Table of calculated volume per atom, maximum atomic spin moment and density for crystals that contain ruthenium

For 11 crystals that contain ruthenium, the volume per atom, maximum atomic spin moment and density were calculated with r2SCAN using VASP. The results are collected in the following table.

| crystal | structure | volume per atom (Å³) | max. spin moment of an atom (μB) | density (g/cm³) |
|---|---|---|---|---|
| Sr2TiRuO6 | P4/mmm | 12.099 | 1.42 | 5.8 |
| Cu3Ru | Fm-3m | 12.346 | 1.52 | 9.8 |
| CoRu | R-3m | 12.457 | 1.95 | 10.7 |
| Sr2NbRuO6 | I4/m | 12.599 | 0.80 | 6.1 |
| Ca2LuRuO6 | C2/m | 12.681 | 2.09 | 5.9 |
| Ca2ZrRuO6 | P4/mmm | 12.891 | 1.52 | 4.7 |
| AlCuRu | Imma | 12.907 | 0.99 | 8.2 |
| MnRu | CsCl type | 13.454 | 3.46 | 9.6 |
| Sr4TiRuO8 | Cmmm | 13.789 | 1.43 | 5.4 |
| Sr3ZrRuO7 | I4mm | 14.126 | 1.57 | 5.6 |
| RuMo | CsCl type | 14.990 | 0.68 | 10.9 |

Sorting the crystals by density does not bring out any consistent trend in the maximum atomic spin moment. Among the crystals in the table, 6 contain oxygen. Their mean density is 5.6 g/cm³, while that of the rest is 9.8 g/cm³. The density ranges from 4.7 g/cm³ for Ca2ZrRuO6 to 10.9 g/cm³ for RuMo. CoRu and RuMo have nearly the same density (10.7 g/cm³ and 10.9 g/cm³), yet their maximum atomic spin moments differ clearly, at 1.95 μB and 0.68 μB.